## Crystals that contain aluminium, with density of states near the Fermi level, degree of spin polarisation near the Fermi level and Fermi velocity

Calculated density of states near the Fermi level, degree of spin polarisation near the Fermi level and Fermi velocity are tabulated for 7 crystals that contain aluminium. Calculations were done with r2SCAN in VASP 6.6.1. The mean atomic mass column is fixed by composition and is not a result of the calculations.

```
crystal      structure  DOS within 0.2 eV of the Fermi level (states/eV per atom)  degree of spin polarisation (%)  mean atomic mass (u)  mean Fermi velocity (×10⁵ m/s)
AlCoNi    half-Heusler                                                       1.40                               72                    48                           2.131
AlCoCu    half-Heusler                                                       1.22                               67                    50                           2.632
AlFe         CsCl type                                                       1.03                               82                    41                           3.195
AlFe3            Fm-3m                                                       0.95                               65                    49                           3.033
AlCoAg    half-Heusler                                                       0.95                               60                    65                           3.806
AlCoNiIr          Pmmm                                                       0.64                               38                    84                           3.787
MnAl3       Cu3Au type                                                       0.46                                5                    34                           6.966
```

The degree of spin polarisation near the Fermi level ranges from 5 % for MnAl3 to 82 % for AlFe. A higher degree of spin polarisation near the Fermi level mostly goes with a higher density of states near the Fermi level here. Against this trend, the density of states near the Fermi level of AlFe (1.03 states/eV per atom) is lower than that of AlCoNi (1.40 states/eV per atom), even though the degree of spin polarisation near the Fermi level of AlFe (82 %) is higher than that of AlCoNi (72 %).